# Worked example: lattice parameter b and minimum optical phonon frequency of crystals of space group C222 that contain platinum

This table gives calculated values of lattice parameter b and minimum optical phonon frequency for 8 crystals of space group C222 that contain platinum. The calculations were done with MACE-MPA-0 in MACE 0.3.16.

```
crystal	b (Å)	min. optical phonon at Γ (cm⁻¹)
Al4Pt2W3	8.371	-83.33
Al8CuPtIr2	8.426	55.04
Al8CoCu2Pt	8.446	70.67
Al8Cu2PtRh	8.513	69.44
Al8Cu2PtRu	8.515	66.91
Al8Cu2PtIr	8.532	65.97
Ta4Al11Pt	8.568	56.73
Al8Cu2AgPt	8.651	56.82
```

The lattice parameter b ranges from 8.371 Å for Al4Pt2W3 up to 8.651 Å for Al8Cu2AgPt. Sorting the table by lattice parameter b does not put the minimum optical phonon frequency into any recognisable order.

In the table of phonon frequencies, a negative value stands for an imaginary frequency. An imaginary frequency tells us that the structure is not stable in this form.